This table holds calculated effective electron mass, bulk modulus and volume per atom for 9 crystals that contain magnesium. The method was r2SCAN, run in VASP 6.6.1. A calculation cannot show that a crystal can be made. Some of those listed exist only on paper.

```
crystal                electron mass (mₑ)  bulk modulus (GPa)  volume per atom (Å³)
Mg3ZnO4 (Pm-3m)                      0.30                 176                   9.4
MgBiSbO6 (P4_2nm)                    0.24                 163                  12.0
MgSiP2 (I-42d)                       0.35                  80                  20.8
MgSb2O6 (P-42_1m)                    0.25                 173                  11.5
Mg3BN3 (P4/mmm)                      0.30                 127                  10.6
Mg2SiPbP4 (I-4)                      0.36                  66                  23.5
MgPbP2 (I-42d)                       0.10                  55                  26.4
MgSnPbS3 (P3m1)                      0.31                  64                  23.0
MgGeSbAs (I2_12_12_1)                0.08                  51                  27.9
```

Compare the bulk modulus with the volume per atom. In most cases the crystal whose bulk modulus is higher has the smaller volume per atom. Compare MgBiSbO6 and Mg3BN3. MgBiSbO6 has the higher bulk modulus, 163 GPa against 127 GPa. But its volume per atom, 12.0 Å³, is larger than the 10.6 Å³ of Mg3BN3. The highest bulk modulus belongs to Mg3ZnO4, with 176 GPa. The lowest bulk modulus belongs to MgGeSbAs, with 51 GPa. Split the table in two. The 3 crystals that contain oxygen have a mean bulk modulus of 171 GPa. The others have a mean of 74 GPa.